**Calculated surface energy, band gap, electron affinity and ionisation energy of films with (110) faces**

Calculated values of surface energy, band gap, electron affinity and ionisation energy are given for 16 films with (110) faces. All calculations were carried out in VASP 6.6.1 at the HSE06 level.

```
crystal        crystal structure    film  surface energy (J/m²)  band gap (eV)  electron affinity (eV)  ionisation energy (eV)
YTaO4(110)                  C2/c   4.7 Å                  1.042           5.80                    1.58                     7.4
SiO2(110)                 rutile   8.9 Å                  1.405           5.63                    3.36                     9.0
ZrO2(110)                 P2_1/c  10.9 Å                  1.351           5.32                    1.54                     6.9
LaNbO4(110)                 C2/c  14.6 Å                  0.955           5.31                    0.89                     6.2
HfO2(110)                 P2_1/c  10.8 Å                  1.486           5.28                    1.57                     6.8
HC2N3(110)                Cmc2_1   7.7 Å                  0.388           4.49                    2.96                     7.5
La2SeNF(110)                C2/m  15.1 Å                  0.820           3.06                    1.87                     4.9
CdZnS2(110)                I-42d   7.9 Å                  0.420           3.05                    3.63                     6.7
Cd2SeS(110)                I-42d   4.2 Å                  0.282           2.95                    3.49                     6.4
TaNO(110)                 P2_1/c   3.5 Å                  1.393           2.85                    3.52                     6.4
Mg2SbN3(110)              Cmc2_1  15.4 Å                  1.783           2.45                    3.73                     6.2
CuBSe2(110)                I-42d   9.3 Å                  0.250           2.22                    3.62                     5.8
GaAlSb2(110)               I-42d   4.3 Å                  0.472           1.81                    3.57                     5.4
Ba4P2O(110)                 Cmce  16.2 Å                  0.539           1.50                    1.31                     2.8
Ba3ZnN2O(110)             P4/mmm  14.4 Å                  0.337           1.28                    1.54                     2.8
SiN2(110)                   Pa-3   4.7 Å                  4.907           1.03                    4.73                     5.8
```

Of all entries, YTaO4(110) has the largest band gap, at 5.80 eV, and SiN2(110) the smallest, at 1.03 eV. For most crystals in the table, a larger band gap is accompanied by a higher ionisation energy.

One deviation is found for La2SeNF(110) and Mg2SbN3(110). The band gap is 3.06 eV for La2SeNF(110) and 2.45 eV for Mg2SbN3(110), while the ionisation energy is 4.9 eV and 6.2 eV, so the ionisation energy of La2SeNF(110) is lower despite its larger band gap. Of the crystals listed, 8 contain oxygen. Their mean band gap is 4.12 eV, against 2.63 eV for the remaining entries.